### Mean nearest-neighbour distance and Young's modulus for a set of crystals that contain strontium

Below are 11 crystals that contain strontium with their mean nearest-neighbour distance and Young's modulus, all computed with PBEsol using the unnamed plane-wave code.

```
crystal                mean nearest-neighbour distance (Å)  Young's modulus (GPa)
SrZnGaPt (R3m)                                       2.691                  73.84
SrCaAu4O8 (I-4)                                      2.072                 122.80
SrCa4La3 (Im-3m)                                     3.703                  33.74
SrTiNiAs2 (I-4m2)                                    2.611                  83.08
SrSi2 (CdI2 type)                                    2.648                  89.20
Sr3TaGa3Si2O14 (P321)                                1.838                 121.78
Ba3Sr (Fm-3m)                                        4.185                  15.26
SrCaO4 (C2/m)                                        1.793                  91.46
SrSeO3 (P2_1/m)                                      1.889                  69.06
SrCaH4 (Pmn2_1)                                      2.335                  70.91
SrZrO2 (R3m)                                         2.130                  90.63
```

On the whole, the mean nearest-neighbour distance is smaller for crystals whose Young's modulus is higher. The tendency fails for SrSi2 compared with SrSeO3. Its Young's modulus is higher (89.20 GPa against 69.06 GPa), but its mean nearest-neighbour distance is larger (2.648 Å against 1.889 Å). Averaged over the 5 crystals that contain oxygen, the Young's modulus is 99.15 GPa, against 61.01 GPa for the rest. Calculations of this kind do not show whether all of these crystals can be made. Some exist only on paper.